None of the values in this table are measured. The elastic constant C13, Young's modulus, elastic constant C33 and volume per atom of these 12 crystals of space group I-4m2 come from SevenNet-0 calculations carried out in SevenNet 0.13.0.

| crystal | C13 (GPa) | Young's modulus (GPa) | C33 (GPa) | volume per atom (Å³) |
|---|---|---|---|---|
| InNiAu2 | 110 | 9.8 | 135.71 | 17.104 |
| Hg3Se2S | 40 | 27.7 | 51.18 | 29.550 |
| Cd3Se2S | 42 | 37.8 | 57.33 | 28.680 |
| Zn3Se2S | 52 | 65.0 | 80.90 | 22.456 |
| Al3SbAs2 | 49 | 65.5 | 86.73 | 25.472 |
| Ga5SbP4 | 51 | 66.5 | 93.55 | 22.210 |
| ZrTi2NbO8 | 119 | 88.8 | 288.00 | 12.368 |
| HfNiIrSi2 | 183 | 103.0 | 298.88 | 14.673 |
| HfCoPtSi2 | 193 | 105.5 | 322.73 | 14.779 |
| ZrCoNiSi2 | 149 | 133.5 | 261.56 | 13.727 |
| ZrCoRuSi2 | 157 | 135.3 | 290.95 | 14.685 |
| Hf2SiSnO8 | 125 | 167.1 | 401.07 | 12.169 |

As a rule, the crystals with a higher elastic constant C33 also have a higher elastic constant C13, though the rule is not strict. The tendency does not hold everywhere. Take Hf2SiSnO8 and HfNiIrSi2: Hf2SiSnO8 has the higher elastic constant C33, 401.07 GPa against 298.88 GPa, but its elastic constant C13 of 125 GPa is lower than the 183 GPa of HfNiIrSi2. The series Zn3Se2S 52 GPa, Cd3Se2S 42 GPa, Hg3Se2S 40 GPa swaps one element for its heavier neighbour in the same group, and the elastic constant C13 falls throughout. Of all the crystals listed, HfCoPtSi2 has the highest elastic constant C13 (193 GPa) and Hg3Se2S the lowest (40 GPa). It helps to group the crystals. Those that contain silicon, 5 in all, have a mean elastic constant C13 of 161 GPa, while the others come to 66 GPa.